# Calculated change in volume per atom and distance to the site's neighbours for point defects in crystals that contain indium

This table lists the change in volume per atom and distance to the site's neighbours of 15 point defects in crystals that contain indium. All values were calculated with PET-OMat-S in UPET.

```
crystal     crystal structure                                            defect  change in volume (%)  mean distance to neighbours (Å)
GaIn3N4                  P3m1                         C-doped, cell of 32 atoms                   0.6                            2.095
In5CuSe8                F-43m                        Cd-doped, cell of 28 atoms                  −0.2                            2.811
Sc3In2N5                 C2/m                        Zr-doped, cell of 30 atoms                  −0.3                            2.257
InCuSe2                 I-42d                        Ti-doped, cell of 32 atoms                  −1.1                            2.479
CuInS2                  I-42d                                            25% Li                  −3.1                            2.421
AlInCu                   Ima2                                          12.5% Zn                  −0.3                            2.809
Sc3InN4                  Cmmm                                           6.25% C                   0.8                            2.282
Al2In2As3P               Fmm2                                            25% Hg                  −0.2                            2.636
InN                  wurtzite                         C-doped, cell of 36 atoms                   0.4                            2.171
InGaZnO4                  R3m                         B-doped, cell of 28 atoms                  −3.0                            1.781
In2SbP                   R-3m                                            25% Sn                   0.3                            3.163
Ga3InN4                Pmn2_1                                          16.7% Sn                   5.5                            2.136
InAgS2                   P3m1                        Ti-doped, cell of 36 atoms                  −1.0                            2.358
GaIn2As3                I-4m2                                            25% Cd                  −0.7                            2.657
GaInAs2                   R3m  25% Sn, +0.8% biaxial strain in the (0001) plane                   0.7                            2.681
```

Of all crystals here, Ga3InN4 with 16.7% Sn has the largest change in volume per atom: 5.5 %. CuInS2 with 25% Li has the smallest change in volume per atom: −3.1 %. Knowing the change in volume per atom of a crystal in this table does not tell you much about its distance to the site's neighbours. The 5 crystals that contain nitrogen have a mean change in volume per atom of 1.4 %. For the others the mean is −0.9 %.